### Computed work function, surface energy and density of states near the Fermi level of films that contain rhodium

The table below contains 17 films that contain rhodium. For each of them it gives the work function, surface energy and density of states near the Fermi level, which were calculated with PBEsol using Quantum ESPRESSO 7.5.

```
crystal	crystal structure	film	work function (eV)	surface energy (J/m²)	DOS within 0.2 eV of the Fermi level (states/eV per atom)
PdRh(10-11)	R-3m	9.3 Å	5.13	2.21	1.77
RhSn(001)	P2_13	10.3 Å	4.47	1.22	0.54
Rh2Sn(100)	Pnma	5.5 Å	4.35	1.58	1.28
Rh2P(111)	antifluorite	19.0 Å	4.74	1.85	0.34
RhRu2(001)	C2/m	6.1 Å	5.02	2.85	1.41
TiAlCoRh(110)	P4mm	4.2 Å	4.65	2.01	0.77
CoRh(11-20)	R-3m	6.5 Å	4.55	2.64	1.40
RhPb(10-10)	P6/mmm	11.4 Å	4.19	1.24	0.63
PtRh(11-20)	R-3m	8.2 Å	5.18	2.55	1.78
Al3Rh(111)	Cu3Au type	4.4 Å	4.75	1.02	0.36
Zr2Rh(101)	I4/mcm	8.4 Å	3.80	1.94	1.24
BaSrRh4Ge4(010)	C2/m	4.2 Å	3.81	1.38	0.65
PtRhO4(010)	Cmmm	6.4 Å	6.60	1.12	0.65
TiRh(11-20)	WC type	5.7 Å	4.02	1.93	1.05
RhRu5(100)	C2/m	6.5 Å	5.31	2.86	0.98
RhMo(11-20)	WC type	5.5 Å	4.45	2.97	1.16
AuRhPb4(100)	I422	13.9 Å	3.80	0.53	0.51
```

The surface energy ranges from 0.53 J/m² for AuRhPb4(100) to 2.97 J/m² for RhMo(11-20). In most cases, a crystal whose density of states near the Fermi level is higher also has a surface energy that is higher, although there are exceptions.

PdRh(10-11) and RhMo(11-20) go against this tendency. The density of states near the Fermi level of PdRh(10-11) (1.77 states/eV per atom) is higher than that of RhMo(11-20) (1.16 states/eV per atom), yet its surface energy (2.21 J/m²) is lower than the surface energy of RhMo(11-20) (2.97 J/m²). The same kind of exception appears for PtRhO4(010) and Rh2P(111). Although PtRhO4(010) has the higher density of states near the Fermi level, with 0.65 states/eV per atom against 0.34 states/eV per atom, the surface energy of PtRhO4(010) is lower, at 1.12 J/m² compared with 1.85 J/m² for Rh2P(111).